**Volume per atom, elastic constant C11 and elastic constant C13: calculated values for crystals that contain tantalum**

The 9 crystals that contain tantalum in this table are compared by volume per atom, elastic constant C11 and elastic constant C13. The calculations used PBEsol and were run in SIESTA.

| crystal | volume per atom (Å³) | C11 (GPa) | C13 (GPa) |
|---|---|---|---|
| ZrTaCN (P4/mmm) | 11.42 | 565.2 | 117 |
| ScTaSi2O8 (I-4m2) | 10.34 | 437.1 | 152 |
| TaCo2Rh (P4/mmm) | 12.53 | 430.6 | 203 |
| TaP (I4_1md) | 15.47 | 371.7 | 150 |
| TaAl (P4/mmm) | 16.39 | 366.1 | 119 |
| TiTaRu2 (P4/mmm) | 14.87 | 354.4 | 231 |
| TaP (WC type) | 15.49 | 307.7 | 170 |
| TaSF2 (P4/mmm) | 19.04 | 286.8 | 21 |
| TaTe4 (P4/mcc) | 29.39 | 86.8 | 11 |

No crystal in the table exceeds the elastic constant C11 of ZrTaCN, which is 565.2 GPa, and none falls below that of TaTe4, which is 86.8 GPa. As a rule, a larger volume per atom goes with a lower elastic constant C11, though not in every case. Compare ZrTaCN (volume per atom 11.42 Å³, elastic constant C11 565.2 GPa) with ScTaSi2O8 (volume per atom 10.34 Å³, elastic constant C11 437.1 GPa). The volume per atom is larger for ZrTaCN, but the elastic constant C11 is higher, contrary to the tendency.